For 6 point defects in crystals that contain sulfur, the gap between filled and empty levels and maximum atomic spin moment are given in the following table. The values were obtained from calculations with HSE06 in VASP 6.6.1. For the relaxation of the crystal structures, which was done before these calculations, r2SCAN+rVV10 had been used.

| crystal | crystal structure | defect | gap between filled and empty levels (eV) | max. spin moment of an atom (μB) |
|---|---|---|---|---|
| SnS2 | CdI2 type | W-doped, cell of 27 atoms | 0.788 | 1.32 |
| ZrS2 | CdI2 type | Mo-doped, cell of 27 atoms | 0.000 | 1.72 |
| MoS2 | P6_3/mmc | Co-doped, cell of 24 atoms | 0.042 | 1.85 |
| Sb2S3 | Pnma | W-doped, cell of 40 atoms | 0.774 | 2.04 |
| SiS2 | Ibam | Fe-doped, cell of 48 atoms | 0.965 | 3.43 |
| HfS2 | CdI2 type | Mn-doped, cell of 27 atoms | 1.070 | 3.52 |

When the crystals are compared in pairs, the one with the larger gap between filled and empty levels usually also has the larger maximum atomic spin moment. An exception to this tendency is formed by W-doped SnS2 and Co-doped MoS2. The gap between filled and empty levels of W-doped SnS2 is larger (0.788 eV against 0.042 eV), yet its maximum atomic spin moment (1.32 μB) is smaller than that of Co-doped MoS2 (1.85 μB). For Mn-doped HfS2, the gap between filled and empty levels is largest in the table, at 1.070 eV. For Mo-doped ZrS2, it is smallest, at 0.000 eV.